**Calculated lattice parameter a and maximum atomic spin moment of crystals of space group Im-3**

The following table gives calculated values of lattice parameter a and maximum atomic spin moment for 14 crystals of space group Im-3. All values were obtained with PBE+U in VASP.

| crystal | a (Å) | max. spin moment of an atom (μB) |
|---|---|---|
| EuOs4Bi12 | 9.844 | 6.8 |
| Gd12Fe6Sn | 9.892 | 7.1 |
| BaMn3Cr4O12 | 7.552 | 4.0 |
| BaMn3Co4O12 | 7.446 | 4.0 |
| CaCr3Co4O12 | 7.338 | 3.0 |
| CaTi4Cr3O12 | 7.554 | 3.7 |
| RbMn7O12 | 7.522 | 4.0 |
| SrMn3Pt4O12 | 7.761 | 4.4 |
| BaMn4Zn3O12 | 7.505 | 3.4 |
| LuMn3Cr4O12 | 7.460 | 4.0 |
| GdNi4As12 | 8.499 | 7.0 |
| NaMn7O12 | 7.435 | 4.0 |
| KMn7O12 | 7.482 | 4.0 |
| Mn3AgRu4O12 | 7.573 | 4.2 |

- The maximum atomic spin moment is largest for Gd12Fe6Sn, at 7.1 μB, and smallest for CaCr3Co4O12, at 3.0 μB.
- A larger maximum atomic spin moment is, for the most part, accompanied by a larger lattice parameter a.
- NaMn7O12 departs from this tendency. Its maximum atomic spin moment is larger than that of BaMn4Zn3O12 (4.0 μB against 3.4 μB), yet its lattice parameter a is smaller (7.435 Å against 7.505 Å).
- The comparison of BaMn3Co4O12 with CaTi4Cr3O12 likewise departs from the trend. Here BaMn3Co4O12 exhibits the larger maximum atomic spin moment (4.0 μB versus 3.7 μB), yet its lattice parameter a of 7.446 Å is smaller than the 7.554 Å found for CaTi4Cr3O12.
- Of the crystals in the table, 11 contain oxygen. Their mean maximum atomic spin moment is 3.9 μB, while that of the remaining crystals is 7.0 μB.